## The Fermi velocity and density of states near the Fermi level of crystals of three elements as calculated

This table holds calculated Fermi velocity and density of states near the Fermi level for 7 crystals of three elements. I ran the calculations in ABINIT at the PBE level. For the structures I relied on a prior relaxation with PBEsol.

```
crystal               mean Fermi velocity (×10⁵ m/s)  DOS within 0.2 eV of the Fermi level (states/eV per atom)
ZnCrTe2 (R-3m)                                  4.38                                                      0.438
GeSnPb2 (P3m1)                                  5.93                                                      0.599
Nb2PbS (Imm2)                                   2.71                                                      0.720
ZrNbN2 (P-6m2)                                  3.46                                                      0.424
VRuSi (half-Heusler)                            2.32                                                      1.483
NbSiC2 (P3m1)                                   2.98                                                      0.596
SiGeSn2 (Cm)                                    9.31                                                      0.370
```

No crystal here has a Fermi velocity above that of SiGeSn2 (9.31 ×10⁵ m/s) or below that of VRuSi (2.32 ×10⁵ m/s). I find that a higher Fermi velocity usually goes with a lower density of states near the Fermi level here.

I note GeSnPb2 and ZrNbN2 as one departure from the rule. The Fermi velocity of GeSnPb2 (5.93 ×10⁵ m/s) is higher than that of ZrNbN2 (3.46 ×10⁵ m/s), and still its density of states near the Fermi level, 0.599 states/eV per atom, is higher than 0.424 states/eV per atom. For the crystals that contain niobium, 3 in all, the Fermi velocity averages 3.05 ×10⁵ m/s, while the others average 5.49 ×10⁵ m/s.